## Maximum atomic spin moment and formation energy of crystals of three elements

The table lists the maximum atomic spin moment and formation energy of 11 crystals of three elements, calculated with PBE+U in VASP. We obtain the mean atomic mass from the formula, not from the calculations.

```
crystal,structure,max. spin moment of an atom (μB),mean atomic mass (u),formation energy (eV/atom)
EuAlCu,Amm2,6.8,81,-0.199
Rb2EuTl7,Cmcm,6.8,175,-0.155
Rb3NiF6,P-1,2.3,43,-2.639
EuAl10Fe2,Cmcm,6.7,41,-0.291
VAl3O6,Pc,1.9,23,-3.175
Gd2CoSi3,P6/mmm,6.9,76,-0.741
Mn4PdO5,P2/m,4.6,41,-1.552
GdAl3C3,P6_3/mmc,6.9,39,-0.242
RbNiF4,Pmmn,2.3,37,-2.350
V3Mn2O8,P6_3mc,4.6,30,-2.343
Ba2Mn3O5,C2/m,4.5,52,-2.320
```

RbNiF4 and V3Mn2O8 match closely in formation energy, -2.350 eV/atom against -2.343 eV/atom, but not in maximum atomic spin moment, 2.3 μB against 4.6 μB. The table shows a tendency for the maximum atomic spin moment to increase with the formation energy. EuAlCu breaks the pattern relative to Gd2CoSi3. Its formation energy is higher (-0.199 eV/atom against -0.741 eV/atom), and still its maximum atomic spin moment is smaller (6.8 μB against 6.9 μB). Likewise, Rb2EuTl7 shows a higher formation energy than GdAl3C3 (-0.155 eV/atom versus -0.242 eV/atom) and still has a maximum atomic spin moment (6.8 μB) that is smaller than that of GdAl3C3 (6.9 μB). Of the crystals, 3 contain europium. Their mean maximum atomic spin moment is 6.8 μB, compared with 4.2 μB for the rest.